The table below lists the minimum direct gap and mean nearest-neighbour distance of 11 crystals that contain niobium, all of which were calculated with r2SCAN in VASP 6.6.1.

| crystal | minimum direct gap (eV) | mean nearest-neighbour distance (Å) |
|---|---|---|
| TaNb2BiO10 (Amm2) | 1.90 | 1.889 |
| Nb2SbAsO8 (P1) | 2.19 | 1.896 |
| Sc2TaNbO8 (I-4) | 4.17 | 1.937 |
| HfNbO4 (C2/m) | 0.47 | 1.965 |
| Nb2Pb3O8 (C2) | 3.90 | 1.978 |
| Mg2NbAlO6 (Fm-3m) | 2.44 | 2.015 |
| Nb2SnO6 (P-3m1) | 1.46 | 2.062 |
| NaNbO3 (P4/mbm) | 2.42 | 2.083 |
| K2NbSbO6 (Fm-3m) | 2.88 | 2.157 |
| KBaZrNbO6 (F-43m) | 2.76 | 2.192 |
| LiNbS3 (R3c) | 1.29 | 2.347 |

The mean nearest-neighbour distance spans a range from 1.889 Å for TaNb2BiO10 up to 2.347 Å for LiNbS3. In the present set, the mean nearest-neighbour distance varies without any clear dependence on the minimum direct gap.